Results for crystals of space group I-4: heat capacity at 300 K, shear modulus and linear thermal expansion coefficient at 300 K

Calculated values of heat capacity at 300 K, shear modulus and linear thermal expansion coefficient at 300 K for 15 crystals of space group I-4 are given below. All runs used PET-OMAD-S in UPET.

```
crystal     isobaric heat capacity at 300 K (J/(K·mol of atoms))  shear modulus (GPa)  linear thermal expansion at 300 K (×10⁻⁶/K)
Al2CuAgS4                                                     22                 24.5                                            6
Zr2SiGeO8                                                     18                 92.2                                            5
SiGeO4                                                        17                 27.4                                           13
AlInCdSe4                                                     24                 17.6                                           10
AlGaAg2Te4                                                    24                 16.7                                            7
ZnGa2S4                                                       22                 30.7                                            7
AlInCu2Te4                                                    24                 20.4                                            8
Ga2HgS4                                                       23                 22.2                                            7
Sr2WMoO8                                                      20                 31.6                                           12
LiGa2AgTe4                                                    24                 15.3                                           11
AlPO4                                                         16                 22.2                                           10
LiIn2AgTe4                                                    24                 14.2                                           12
Ba2WMoO8                                                      20                 24.5                                           14
ZnGaInTe4                                                     24                 19.4                                           10
AlInHgSe4                                                     24                 16.8                                            7
```

At the top of the range for shear modulus stood Zr2SiGeO8 with 92.2 GPa, and at the bottom stood LiIn2AgTe4 with 14.2 GPa. In most cases, a crystal with a higher shear modulus showed a lower heat capacity at 300 K. Against this tendency, the heat capacity at 300 K of ZnGa2S4 (22 J/(K·mol of atoms)) was higher than that of AlPO4 (16 J/(K·mol of atoms)), even though ZnGa2S4 had the higher shear modulus (30.7 GPa against 22.2 GPa). The 5 crystals that contain oxygen had a mean shear modulus of 39.6 GPa. The others had a mean of 19.8 GPa.